**Computed density of states near the Fermi level and change in volume per atom of selected point defects in crystals that contain nitrogen**

For 16 point defects in crystals that contain nitrogen, the density of states near the Fermi level and change in volume per atom were calculated in VASP with PBEsol. The results are tabulated here.

```
crystal,crystal structure,defect,DOS within 0.4 eV of the Fermi level (states/eV per atom),change in volume (%)
NaScI2N2,P4/mbm,12.5% S,0.4,-3.968
Hf2TiC2N,I4mm,"Mo-doped, cell of 30 atoms",0.2,-1.139
Ta2W3CN4,P-6m2,"O-doped, cell of 40 atoms",0.4,-0.329
Ta3W3N4,P4mm,12.5% O,0.3,0.215
Cr2Mo2CN3,P3m1,25% W,0.5,0.367
ZrTiN2,P4/mmm,"Mn-doped, cell of 32 atoms",0.4,0.375
TaMo3N4,P-6m2,6.25% C,0.3,0.375
ZrTiNO,R3m,14.3% Nb,0.4,0.650
Hf4Ti2C3N3,C2/m,16.7% B,0.2,0.852
Nb2W3C2N3,P3m1,25% Hf,0.3,0.893
Ti4CN,I-4m2,"B-doped, cell of 30 atoms",0.7,1.286
Ti2CrN3,P-3m1,"Nb-doped, cell of 24 atoms",0.5,2.425
CrMo2N3,P-6m2,12.5% Sb,0.6,3.637
TiN,rock salt,12.5% Zr,0.4,3.687
ZrTiRuN3,P3m1,8.33% S,0.3,6.154
B4AsN3,P3m1,16.7% C,0.1,11.077
```

NaScI2N2 with 12.5% S sits at the bottom in change in volume per atom with -3.968 %. B4AsN3 with 16.7% C sits at the top with 11.077 %. The change in volume per atom and the density of states near the Fermi level show no consistent connection here.